Calculated volume per atom, density and density of states near the Fermi level of crystals that contain silicon

This table brings together the volume per atom, density and density of states near the Fermi level of 9 crystals that contain silicon. The numbers come from calculations with PBEsol in VASP 6.6.1.

```json
[
  {"crystal": "Si4Ge5C", "structure": "R3m", "volume per atom (Å³)": 19.5, "density (g/cm³)": 4.2, "DOS within 0.2 eV of the Fermi level (states/eV per atom)": 0.1},
  {"crystal": "Si3Ge4Sn", "structure": "R3m", "volume per atom (Å³)": 22.9, "density (g/cm³)": 4.5, "DOS within 0.2 eV of the Fermi level (states/eV per atom)": 0.1},
  {"crystal": "HfTiSi2", "structure": "R-3m", "volume per atom (Å³)": 17.1, "density (g/cm³)": 6.8, "DOS within 0.2 eV of the Fermi level (states/eV per atom)": 0.2},
  {"crystal": "SiSn2C3", "structure": "Cm", "volume per atom (Å³)": 16.7, "density (g/cm³)": 5.0, "DOS within 0.2 eV of the Fermi level (states/eV per atom)": 0.2},
  {"crystal": "NbCrSi3C5", "structure": "P3m1", "volume per atom (Å³)": 11.1, "density (g/cm³)": 4.3, "DOS within 0.2 eV of the Fermi level (states/eV per atom)": 0.3},
  {"crystal": "ZrTiPd2Si4", "structure": "Pm", "volume per atom (Å³)": 15.2, "density (g/cm³)": 6.3, "DOS within 0.2 eV of the Fermi level (states/eV per atom)": 0.4},
  {"crystal": "CoNiW2Si2", "structure": "R-3m", "volume per atom (Å³)": 14.6, "density (g/cm³)": 10.3, "DOS within 0.2 eV of the Fermi level (states/eV per atom)": 0.5},
  {"crystal": "ZnCr4SiC2", "structure": "P-6m2", "volume per atom (Å³)": 10.5, "density (g/cm³)": 6.4, "DOS within 0.2 eV of the Fermi level (states/eV per atom)": 0.7},
  {"crystal": "La2PtSiO6", "structure": "R-3", "volume per atom (Å³)": 12.0, "density (g/cm³)": 8.3, "DOS within 0.2 eV of the Fermi level (states/eV per atom)": 0.8}
]
```

Among these crystals, Si3Ge4Sn has the largest volume per atom, at 22.9 Å³, while ZnCr4SiC2 has the smallest volume per atom, at 10.5 Å³. There is a general tendency for a higher density of states near the Fermi level to come with a smaller volume per atom, with some exceptions. An exception to this trend shows up with CoNiW2Si2 and NbCrSi3C5. Although CoNiW2Si2 has the higher density of states near the Fermi level of the two (0.5 states/eV per atom against 0.3 states/eV per atom), its volume per atom is larger, at 14.6 Å³ against 11.1 Å³.